Crystals of space group Pmmm: density of states near the Fermi level and degree of spin polarisation near the Fermi level

For 15 crystals of space group Pmmm, density of states near the Fermi level and degree of spin polarisation near the Fermi level were computed at the r2SCAN level using the unnamed code and are summarized in the table. Geometries were taken from a preceding PBE relaxation. Mean atomic masses are derived from the formulae and do not result from the calculations.

| crystal | mean atomic mass (u) | DOS within 0.2 eV of the Fermi level (states/eV per atom) | degree of spin polarisation (%) |
|---|---|---|---|
| CoAgPdPt | 117.08 | 0.698 | 54.6 |
| CoNiPdPt | 104.78 | 0.952 | 72.1 |
| Ni2PdPt | 104.72 | 1.161 | 70.8 |
| FeCoPd2 | 81.90 | 0.692 | 63.5 |
| Fe2Ni5Pt | 75.03 | 0.580 | 50.5 |
| Fe5Ni4Pt | 70.91 | 0.622 | 54.0 |
| MnCoNiPd | 69.75 | 0.521 | 47.1 |
| Fe2Ni5Cu | 58.59 | 0.536 | 50.0 |
| Fe2Co3Ni3 | 58.07 | 0.705 | 62.7 |
| Fe2CoNi5 | 58.01 | 0.410 | 29.1 |
| Fe3CoNi2 | 57.31 | 0.787 | 64.7 |
| NbCr3C4 | 37.12 | 0.464 | 60.8 |
| Cr3NiC4 | 32.84 | 0.364 | 42.2 |
| Cr3FeC4 | 32.48 | 0.459 | 3.2 |
| VCr3C4 | 31.87 | 0.569 | 53.7 |

The highest degree of spin polarisation near the Fermi level is found for CoNiPdPt, the lowest degree of spin polarisation near the Fermi level for Cr3FeC4. A higher degree of spin polarisation near the Fermi level is mostly accompanied by a higher density of states near the Fermi level. For NbCr3C4 and Fe2Ni5Pt the trend does not hold: NbCr3C4 has the higher degree of spin polarisation near the Fermi level (60.8 %, 50.5 % for Fe2Ni5Pt), and its density of states near the Fermi level of 0.464 states/eV per atom is lower than the 0.580 states/eV per atom of Fe2Ni5Pt. A second exception is Cr3NiC4 against Cr3FeC4: the degree of spin polarisation near the Fermi level of Cr3NiC4 is higher (42.2 % against 3.2 %), yet its density of states near the Fermi level is lower (0.364 states/eV per atom against 0.459 states/eV per atom). The 4 crystals that contain chromium have a mean degree of spin polarisation near the Fermi level of 40.0 %, against 56.3 % for the remainder. Calculations of this type do not determine synthesisability. Several of the crystals considered may exist only on paper.